## Films that contain copper and their calculated mean nearest-neighbour distance and electron affinity

Below are the mean nearest-neighbour distance and electron affinity of 17 films that contain copper. All values were calculated at the PBEsol level with GPAW 26.7.0.

```
crystal           crystal structure                    film  mean nearest-neighbour distance (Å)  electron affinity (eV)
Rb2CuBr2Cl2(001)               Cmce                   7.1 Å                                 2.58                   5.433
CuTe2I(110)                  P2_1/c                   8.0 Å                                 2.52                   5.033
ScCuSe2(110)                  I-42d                   8.0 Å                                 2.40                   4.997
InCuTeS(11-20)                  R3m                   6.3 Å                                 2.38                   4.739
GaCuTe2(110)                  I-42d                   6.4 Å                                 2.53                   4.724
CuAgSnSe3(010)                   Cm                   4.1 Å                                 2.40                   4.534
GaCuSeS(010)                     Cc                  15.4 Å                                 2.29                   4.275
CuCl(10-10)                wurtzite                  12.9 Å                                 2.26                   4.253
CuAsS(100)                     Pnma                  11.3 Å                                 2.24                   4.237
GaCuTeS(11-20)                  R3m                   7.9 Å                                 2.33                   4.138
GaCuSe2(110)                  I-42d                   7.9 Å                                 2.36                   4.019
Ga2Cu2Te3Se(110)                  –  8 Å, Se at the surface                                 2.46                   3.996
NaCuSe(100)                  P4/nmm                  10.1 Å                                 2.56                   3.461
AlCuO2(11-20)              P6_3/mmc                   4.3 Å                                 1.81                   3.276
CuAgS(100)                     Cmcm                   3.9 Å                                 2.22                   3.049
LuCuIN(11-20)                  P3m1                   7.4 Å                                 2.12                   2.632
LaCuO2(11-20)                  R-3m                   9.5 Å                                 1.93                   1.572
```

There is a general tendency for the mean nearest-neighbour distance to be larger in crystals whose electron affinity is larger, with some departures. One departure from the trend: InCuTeS(11-20) has a larger electron affinity than NaCuSe(100) (4.739 eV versus 3.461 eV), while its mean nearest-neighbour distance is smaller (2.38 Å versus 2.56 Å). At the upper end of the mean nearest-neighbour distance values is Rb2CuBr2Cl2(001) with 2.58 Å. At the lower end is AlCuO2(11-20) with 1.81 Å.